Crystals of space group P-6m2 that contain palladium: calculated elastic constant C33, elastic constant C13 and Young's modulus

This table reports calculated elastic constant C33, elastic constant C13 and Young's modulus for 7 crystals of space group P-6m2 that contain palladium. The calculations used PBEsol in VASP.

| crystal | C33 (GPa) | C13 (GPa) | Young's modulus (GPa) |
|---|---|---|---|
| Ag2AuPd | 243.64 | 108 | 115 |
| Ag3Pd | 222.43 | 87 | 119 |
| Au3Pd | 246.95 | 133 | 104 |
| InPd2Sb | 186.20 | 96 | 83 |
| Cu3Pd3Sn2 | 254.36 | 118 | 129 |
| Zn3Pd | 194.13 | 89 | 104 |
| BaPdAs | 90.66 | 37 | 70 |

The lowest elastic constant C33 in the table is that of BaPdAs (90.66 GPa), and the highest elastic constant C33 is that of Cu3Pd3Sn2 (254.36 GPa). A higher elastic constant C13 generally goes with a higher elastic constant C33 in this set. Comparing InPd2Sb with Ag3Pd gives a counterexample. The elastic constant C13 of InPd2Sb (96 GPa) exceeds that of Ag3Pd (87 GPa), while the elastic constant C33 of InPd2Sb (186.20 GPa) is lower than that of Ag3Pd (222.43 GPa).